Computed volume per atom, formation energy and maximum atomic spin moment in crystals that contain cadmium

This table gives calculated values of the volume per atom, formation energy and maximum atomic spin moment for 15 crystals that contain cadmium. The calculations used PBE+U as implemented in VASP 6.6.1.

| crystal | structure | volume per atom (Å³) | formation energy (eV/atom) | max. spin moment of an atom (μB) |
|---|---|---|---|---|
| Na10EuCd12 | I-43m | 31.2 | -0.067 | 6.8 |
| MnCd2OF4 | Cmcm | 16.7 | -2.335 | 4.7 |
| VCdAgO4 | Pnma | 14.1 | -1.701 | 0.0 |
| VCdCuO4 | Cmcm | 13.2 | -1.736 | 0.0 |
| CdNiCuF6 | P-31c | 13.1 | -2.189 | 1.8 |
| CdFeNiO4 | Cmcm | 12.9 | -1.209 | 4.1 |
| MgCdNiF6 | P-31c | 12.8 | -2.890 | 1.8 |
| LiCdCoF6 | C2/c | 12.5 | -2.544 | 3.3 |
| LiCdNiF6 | P-31c | 12.3 | -2.420 | 2.3 |
| Cd3Co3B4O12 | R3 | 12.3 | -2.043 | 2.7 |
| CdNi2GeO5 | P4/nmm | 12.1 | -1.456 | 1.8 |
| V2CdCoO7 | Ima2 | 11.5 | -1.945 | 2.7 |
| YCr2CdO6 | Pm | 11.2 | -2.466 | 2.9 |
| V2CdNiO6 | P1 | 11.2 | -2.005 | 1.8 |
| Mn6CrCdO12 | R-3 | 10.5 | -1.931 | 4.0 |

There is no obvious connection here between the volume per atom and the formation energy. The volume per atom ranges from 10.5 Å³ for Mn6CrCdO12 to 31.2 Å³ for Na10EuCd12.